This table gives computed work function, surface energy, density of states near the Fermi level and mean nearest-neighbour distance for 16 films with (001) faces that contain aluminium. The calculations used PBE as implemented in VASP 6.6.1.

```
crystal         crystal structure    film  work function (eV)  surface energy (J/m²)  DOS within 0.2 eV of the Fermi level (states/eV per atom)  mean nearest-neighbour distance (Å)
AlCu(001)                    C2/m  13.0 Å                 4.4                  0.999                                                       0.26                                 2.49
AlPt(001)                   P2_13   9.8 Å                 4.5                  1.378                                                       0.30                                 2.56
Al2Cu3(001)                  C2/m  12.9 Å                 4.2                  1.374                                                       0.31                                 2.53
Al6Co(001)                   Immm   9.8 Å                 4.1                  0.844                                                       0.31                                 2.63
AlPd(001)                   P2_13   7.4 Å                 4.4                  1.359                                                       0.32                                 2.56
Al4Ni(001)                   I4/m   9.7 Å                 4.2                  0.898                                                       0.33                                 2.50
Al9Ir2(001)                P2_1/c   8.7 Å                 4.4                  1.583                                                       0.33                                 2.50
Al2Cu(001)                   C2/m   9.0 Å                 4.1                  0.707                                                       0.35                                 2.62
TiAl2(001)               I4_1/amd  18.2 Å                 4.2                  1.582                                                       0.46                                 2.74
Al3Ni2Cu2(001)               C2/m   5.9 Å                 4.3                  1.729                                                       0.53                                 2.39
AlAs(001)               rock salt   8.0 Å                 4.8                  0.471                                                       0.54                                 2.59
Al4Ni3(001)                  C2/m   9.1 Å                 4.4                  1.396                                                       0.57                                 2.40
AlNi(001)                   P2_13   4.6 Å                 4.5                  1.758                                                       0.57                                 2.37
TiAl4(001)                   Immm  14.0 Å                 4.6                  1.302                                                       0.84                                 2.79
Ti3Al2Ga(001)                P2/m   6.9 Å                 4.3                  1.716                                                       1.30                                 2.77
AlCo2Bi(001)                 P2_1  10.0 Å                 4.0                  0.753                                                       1.71                                 2.42
```

We find no clear trend between the surface energy and the density of states near the Fermi level. For the 3 crystals that contain titanium, the density of states near the Fermi level averages 0.87 states/eV per atom. For the others, it averages 0.49 states/eV per atom.